# Crystals of the NiAs type: density, mean nearest-neighbour distance and lattice parameter c

The table below holds calculated values of density, mean nearest-neighbour distance and lattice parameter c for 11 crystals of the NiAs type. All of them come from PET-OMat-S runs in UPET.

```
crystal,density (g/cm³),mean nearest-neighbour distance (Å),c (Å)
MgS,2.605,2.620,6.1883
MgTe,4.730,2.988,6.8869
AlCo,5.777,2.489,7.7311
TiSe,6.111,2.603,6.7359
TiTe,6.801,2.793,7.1177
AlRh,7.584,2.585,7.9142
MoC,8.540,2.206,5.7009
PdGe,8.596,2.591,5.6243
AlIr,11.383,2.519,5.8271
TaAs,12.115,2.636,7.0937
PtBi,14.213,2.852,5.5955
```

Across these crystals, the density does not follow the mean nearest-neighbour distance in any clear way. Along AlCo 2.489 Å, AlRh 2.585 Å, AlIr 2.519 Å, where only one element moves down its group, the mean nearest-neighbour distance goes up and down.